## Sheets that contain aluminium and their minimum direct gap, energy above the bulk and ionisation energy

Calculations with r2SCAN+D3(BJ) in the unnamed plane-wave code gave the minimum direct gap, energy above the bulk and ionisation energy of 7 sheets that contain aluminium. The table shows the results.

```
crystal            form  minimum direct gap (eV)  energy above the bulk (J/m²)  ionisation energy (eV)
AlCl3          2 layers                     6.13                           0.2                   8.198
Al2Se5         2 layers                     1.82                           0.3                   5.578
AlGaTe2        2 layers                     2.27                           0.2                   5.431
Al2GaTe3       2 layers                     1.96                           0.2                   5.154
AlHO2          4 layers                     5.28                           1.0                   5.985
MgAl2H8        3 layers                     5.54                           0.4                   8.129
Al2Si4O11  single layer                     5.17                           0.3                   7.267
```

Of all crystals here, AlCl3 has the highest ionisation energy, with 8.198 eV. At the other end is Al2GaTe3, with 5.154 eV. The ionisation energy tends to follow the minimum direct gap. When the minimum direct gap is larger, the ionisation energy is mostly higher. AlGaTe2 and Al2Se5 go against this trend. AlGaTe2 has the larger minimum direct gap of the two, 2.27 eV against 1.82 eV. Yet its ionisation energy is lower: 5.431 eV against 5.578 eV.